# Computed band gaps for crystals that contain germanium

For 7 crystals that contain germanium, I ran LDA calculations in Quantum ESPRESSO and collected the band gaps in the table below. The crystal structures were relaxed with PBEsol beforehand, and these calculations use those geometries. The mean atomic mass is not a calculated result. It follows directly from the chemical formula.

```
crystal             band gap (eV)  mean atomic mass (u)
Nb3Ge (Cu3Au type)          0.000                 87.84
Hf5GeN8 (F-43m)             0.767                 76.94
SiGe3 (P3m1)                0.000                 61.49
Ni3RuSi2Ge2 (Pm)            0.000                 59.82
GeSiC2 (R3m)                1.403                 31.18
Si3GeO8 (P3)                4.588                 23.74
GeC5 (P3m1)                 0.920                 22.11
```

The mean atomic mass and the band gap tend to move in opposite directions in this table. Hf5GeN8 has a higher mean atomic mass than Ni3RuSi2Ge2 (76.94 u vs. 59.82 u), yet the band gap of Hf5GeN8 is larger: 0.767 eV vs. 0.000 eV.

Measured band gaps are usually larger than those calculated with LDA.